## The band gaps of crystals that contain chlorine

The entries of the following table give the band gaps of 9 crystals that contain chlorine, as computed with PBEsol in ABINIT. All structures entering these calculations had previously been relaxed with PBE. The mean atomic mass listed in the table is obtained from the formula, not from the calculations.

```json
[
  {"crystal": "TlClO4", "structure": "F-43m", "band gap (eV)": 4.512, "mean atomic mass (u)": 50.6},
  {"crystal": "Rb2ClF", "structure": "P4/mbm", "band gap (eV)": 4.267, "mean atomic mass (u)": 56.3},
  {"crystal": "Cs2SnCl6", "structure": "Fm-3m", "band gap (eV)": 2.571, "mean atomic mass (u)": 66.4},
  {"crystal": "AgCl", "structure": "rock salt", "band gap (eV)": 0.746, "mean atomic mass (u)": 71.7},
  {"crystal": "Cs2Zn2Br3Cl3", "structure": "P-6m2", "band gap (eV)": 3.393, "mean atomic mass (u)": 74.3},
  {"crystal": "Cs2InTlCl6", "structure": "Fm-3m", "band gap (eV)": 2.408, "mean atomic mass (u)": 79.8},
  {"crystal": "Ag2BrCl", "structure": "P4/mmm", "band gap (eV)": 0.456, "mean atomic mass (u)": 82.8},
  {"crystal": "CsTlCl3", "structure": "Fm-3m", "band gap (eV)": 0.970, "mean atomic mass (u)": 88.7},
  {"crystal": "Tl2BrCl", "structure": "P4/mmm", "band gap (eV)": 1.932, "mean atomic mass (u)": 131.0}
]
```

Among all entries, the largest band gap is found for TlClO4 and the smallest band gap for Ag2BrCl, with values of 4.512 eV and 0.456 eV respectively. The mean atomic mass and the band gap broadly move in opposite directions. Where the mean atomic mass is higher, the band gap is usually smaller. A counterexample is provided by Cs2InTlCl6, whose mean atomic mass of 79.8 u is higher than the 71.7 u of AgCl, while its band gap of 2.408 eV is larger than that of AgCl, which is 0.746 eV.